**Calculated minimum direct gap, density, mean nearest-neighbour distance and formation energy for crystals of space group R3m**

This table covers 8 crystals of space group R3m. The columns give minimum direct gap, density, mean nearest-neighbour distance and formation energy, calculated with PBE+D3(BJ) using the unnamed code.

<table>
<tr><th>crystal</th><th>minimum direct gap (eV)</th><th>density (g/cm³)</th><th>mean nearest-neighbour distance (Å)</th><th>formation energy (eV/atom)</th></tr>
<tr><td>Sb2Te2S</td><td>0.5</td><td>6.2</td><td>2.90</td><td>−0.1746</td></tr>
<tr><td>KYI2F2</td><td>0.7</td><td>4.3</td><td>2.64</td><td>−2.5348</td></tr>
<tr><td>NaYI2F2</td><td>0.8</td><td>4.4</td><td>2.57</td><td>−2.4869</td></tr>
<tr><td>ZnSnSe2</td><td>0.5</td><td>5.3</td><td>2.56</td><td>−0.4033</td></tr>
<tr><td>YAgI2F2</td><td>1.0</td><td>5.1</td><td>2.50</td><td>−2.0936</td></tr>
<tr><td>LiYI2F2</td><td>1.7</td><td>4.3</td><td>2.46</td><td>−2.5042</td></tr>
<tr><td>WS2</td><td>1.9</td><td>7.9</td><td>2.41</td><td>−0.9603</td></tr>
<tr><td>CaMg2HgO4</td><td>1.5</td><td>6.3</td><td>2.23</td><td>−2.1448</td></tr>
</table>

Each step down the group in LiYI2F2 1.7 eV, NaYI2F2 0.8 eV, KYI2F2 0.7 eV brings a drop in the minimum direct gap. Sorting by the mean nearest-neighbour distance roughly sorts the crystals by the minimum direct gap in reverse. KYI2F2 and ZnSnSe2 go against the tendency. The mean nearest-neighbour distance is larger for KYI2F2, at 2.64 Å against 2.56 Å. Its minimum direct gap is still larger, at 0.7 eV against 0.5 eV.